## Calculated net spin moments per atom for crystals that contain iron

GPAW calculations at the WC level provide the net spin moments per atom listed here for 8 crystals that contain iron. Structures used here come from an earlier relaxation with r2SCAN. No calculation is involved in the mean atomic mass, which is taken from the formula.

\begin{tabular}{lrr}
\hline
crystal & mean atomic mass (u) & net moment per atom (μB) \\
\hline
CsFeMo2O8 (P-3m1) & 42.39 & 0.417 \\
NaHf2FeO6 (Amm2) & 53.18 & 0.500 \\
TiFe2O4 (spinel) & 31.94 & 1.143 \\
GeFe2O4 (spinel) & 35.47 & 1.143 \\
AlFeCo2 (Heusler) & 50.17 & 1.231 \\
AlGaFe2Co4 (P4/mmm) & 55.52 & 1.240 \\
AlGaFe2Co4 (P4/nmm) & 55.52 & 1.240 \\
GaFeCo2 (Heusler) & 60.86 & 1.247 \\
\hline
\end{tabular}

In most cases, the crystals whose mean atomic mass is higher also have a larger net spin moment per atom. Against the tendency, CsFeMo2O8 has a higher mean atomic mass than TiFe2O4 (42.39 u against 31.94 u) and still a net spin moment per atom that is smaller, 0.417 μB against 1.143 μB. With 1.247 μB, GaFeCo2 has the largest net spin moment per atom listed, while CsFeMo2O8 has the smallest at 0.417 μB.